### Poisson's ratio and maximum zone-centre phonon frequency without LO shift of crystals that contain antimony: calculated values

Calculations with PET-OMat-S in UPET gave the Poisson's ratio and maximum zone-centre phonon frequency without LO shift of 10 crystals that contain antimony, which the table reports.

| crystal | structure | Poisson's ratio | max. phonon at Γ, no LO shift (cm⁻¹) |
|---|---|---|---|
| InAuSb2 | R3m | 0.43 | 151 |
| Pd3Sn2Sb2 | Cm | 0.37 | 183 |
| In2SbAs | Pmn2_1 | 0.28 | 198 |
| AlIn4Sb5 | Cm | 0.29 | 281 |
| Al3GaIn2Sb6 | P3m1 | 0.27 | 306 |
| Al2GaSb2As | Imm2 | 0.25 | 335 |
| AlGa2Sb2P | I-4m2 | 0.24 | 339 |
| Al2SbAs | Pmn2_1 | 0.25 | 355 |
| AlBSbAs | Pmm2 | 0.27 | 539 |
| K3Bi2SbO9 | P4/mmm | 0.16 | 600 |

Ordering the crystals by maximum zone-centre phonon frequency without LO shift shows that the Poisson's ratio is generally lower where the maximum zone-centre phonon frequency without LO shift is higher. AlBSbAs and Al2GaSb2As depart from this tendency. The maximum zone-centre phonon frequency without LO shift of AlBSbAs is higher (539 cm⁻¹ against 335 cm⁻¹), but its Poisson's ratio is higher (0.27 against 0.25). For the 4 crystals that contain indium, the mean maximum zone-centre phonon frequency without LO shift is 234 cm⁻¹. The remaining entries average 392 cm⁻¹.